This table summarises the minimum direct gap and effective hole mass of 7 crystals that contain lead. The values are not measured but were calculated with LDA in Quantum ESPRESSO. The crystal structures had been relaxed beforehand with rev-vdW-DF2. The column of mean atomic mass is obtained from the formula of each crystal rather than from the calculations.

| crystal | structure | minimum direct gap (eV) | hole mass (mₑ) | mean atomic mass (u) |
|---|---|---|---|---|
| VPb3PO8 | R3m | 3.124 | 1.8 | 63.96 |
| CaPbCl4 | P4/nmm | 3.194 | 1.8 | 64.85 |
| GePbO2 | P4/nmm | 1.489 | 1.3 | 77.96 |
| Sr2Pb2SO3 | Fmm2 | 0.585 | 0.3 | 83.71 |
| SnPbSeS | Amm2 | 0.584 | 0.1 | 109.24 |
| MgPbI4 | R-3m | 1.759 | 0.9 | 123.18 |
| SnPb2I6 | P3m1 | 1.829 | 1.0 | 143.83 |

A larger minimum direct gap is, for the most part, accompanied by a larger effective hole mass. MgPbI4 departs from this tendency. Its minimum direct gap is larger than that of GePbO2 (1.759 eV against 1.489 eV), yet its effective hole mass is smaller (0.9 mₑ against 1.3 mₑ).